We calculated Young's modulus and minimum optical phonon frequency for 8 crystals that contain aluminium with PET-MAD-S 1.6 in UPET 0.3.1, and the results are collected in the table below.

| crystal | Young's modulus (GPa) | min. optical phonon at Γ (cm⁻¹) |
|---|---|---|
| AlMoC (P31m) | 261 | 192.90 |
| Al10WMo (P312) | 215 | 119.85 |
| AlGa2As2N (I-4m2) | 131 | 82.35 |
| Al3SbPN (P3m1) | 72 | 67.76 |
| Zr5Al2C3 (R-3m) | 235 | 59.54 |
| Al2W4CN (P-3m1) | 279 | 50.31 |
| AlGa2Sb2N (I-4m2) | 65 | 45.46 |
| Ta3Al3C5 (P6_3/mmc) | 345 | -45.73 |

The minimum optical phonon frequency is highest for AlMoC, at 192.90 cm⁻¹, and lowest for Ta3Al3C5, at -45.73 cm⁻¹. There is no obvious pattern connecting Young's modulus with minimum optical phonon frequency in the table. If a frequency in the table is negative, it is really an imaginary frequency, and the structure it belongs to is not stable in this form.